Calculated defect formation energy, maximum atomic spin moment and gap between filled and empty levels for point defects in crystals that contain chlorine

The table lists the defect formation energy, maximum atomic spin moment and gap between filled and empty levels of 18 point defects in crystals that contain chlorine, calculated with PBEsol in Quantum ESPRESSO 7.5.

| crystal | crystal structure | defect | defect formation energy (eV) | max. spin moment of an atom (μB) | gap between filled and empty levels (eV) |
|---|---|---|---|---|---|
| SrCl2 | fluorite | H interstitial, cell of 25 atoms | 2.220 | 0.796 | 2.920 |
| CrH12IN4Cl2 | C2/m | I-on-Cl antisite, cell of 40 atoms | 1.093 | 2.453 | 1.989 |
| LiCl | Immm | Li interstitial, +1.6% biaxial strain in the (110) plane, cell of 33 atoms | 6.474 | 0.053 | 0.677 |
| CrClO | – | Cl vacancy, sheet, cell of 23 atoms | 2.758 | 2.604 | 0.610 |
| Rb2PtCl6 | Fm-3m | Cl vacancy, cell of 35 atoms | 1.789 | 0.389 | 0.568 |
| BaCl2 | Pnma | Cl vacancy (12-fold site), cell of 23 atoms | 4.293 | 0.038 | 0.526 |
| CsCl | CsCl type | Cl vacancy, cell of 31 atoms | 4.467 | 0.018 | 0.406 |
| Sr2NCl | R-3m | Cl vacancy, +1% biaxial strain in the (0001) plane, cell of 27 atoms | 4.493 | 0.012 | 0.397 |
| Sr3AsCl3 | Pm-3m | Cl vacancy, cell of 27 atoms | 4.550 | 0.026 | 0.395 |
| Sc2BiClO4 | P4/mmm | Cl vacancy, cell of 31 atoms | 4.385 | 0.094 | 0.360 |
| KNa4Cl5 | Immm | Cl vacancy (site 3 of 3), cell of 29 atoms | 4.357 | 0.020 | 0.176 |
| CsKCl2 | Cmcm | Cl vacancy (7-fold site), cell of 31 atoms | 4.272 | 0.025 | 0.034 |
| InCl | Cmcm | H interstitial, cell of 25 atoms | 1.360 | 0.127 | 0.000 |
| Na6ICl5 | Cmmm | Na vacancy (site 1 of 4), cell of 23 atoms | 3.983 | 0.215 | 0.000 |
| K2PdCl4 | P4/mmm | Pd vacancy, +0.75% biaxial strain in the (001) plane, cell of 27 atoms | 3.529 | 0.242 | 0.000 |
| NaMnCl3 | R-3 | Na vacancy, cell of 29 atoms | 3.053 | 4.274 | 0.000 |
| Mg3H2Cl4 | I4/mmm | Mg vacancy (4-fold site), cell of 35 atoms | 6.082 | 0.103 | 0.000 |
| Na2MnCl4 | Pbam | Na vacancy, cell of 27 atoms | 3.030 | 4.085 | 0.000 |

As a tendency, the maximum atomic spin moment decreases as the defect formation energy increases, so crystals with a higher defect formation energy mostly show a smaller maximum atomic spin moment. An exception is the Na vacancy in NaMnCl3, whose defect formation energy of 3.053 eV is higher than that of the H interstitial in InCl (1.360 eV), while its maximum atomic spin moment, 4.274 μB, is larger than that of the H interstitial in InCl, 0.127 μB. The comparison of the Mg vacancy in Mg3H2Cl4 and the Cl vacancy in KNa4Cl5 gives one more exception. For the Mg vacancy in Mg3H2Cl4, the defect formation energy is 6.082 eV and the maximum atomic spin moment is 0.103 μB, while for the Cl vacancy in KNa4Cl5 they are 4.357 eV and 0.020 μB, so here the higher defect formation energy comes with a maximum atomic spin moment that is larger. Among these crystals, the maximum atomic spin moment is largest for the Na vacancy in NaMnCl3 (4.274 μB) and smallest for the Cl vacancy in Sr2NCl (0.012 μB). For the 4 crystals that contain sodium, the mean maximum atomic spin moment comes to 2.148 μB. The remaining crystals have a mean of 0.499 μB. The defects are neutral, and their energies are given for atoms exchanged with the pure elements.